Computed values: band gaps of crystals with the zinc-blende structure that contain sulfur

Below are the band gaps of 7 crystals with the zinc-blende structure that contain sulfur. We calculated them with PBE, using FLEUR. The structures were relaxed beforehand with PBEsol. Mean atomic mass comes from the chemical formula alone. No calculation was needed for it.

| crystal | band gap (eV) | mean atomic mass (u) |
|---|---|---|
| LuS | 0.0 | 104 |
| CdS | 1.2 | 72 |
| PbS | 0.7 | 120 |
| HgS | 0.0 | 116 |
| MgS | 3.5 | 28 |
| ZnS | 2.2 | 49 |
| BeS | 3.1 | 21 |

Compare the band gap with the mean atomic mass. In most cases the crystal whose band gap is larger has the lower mean atomic mass. Compare PbS and LuS. PbS has the larger band gap, 0.7 eV against 0.0 eV. But its mean atomic mass, 120 u, is higher than the 104 u of LuS. Going down a group gives a clean trend here: ZnS 2.2 eV, CdS 1.2 eV, HgS 0.0 eV. The band gap decreases each time.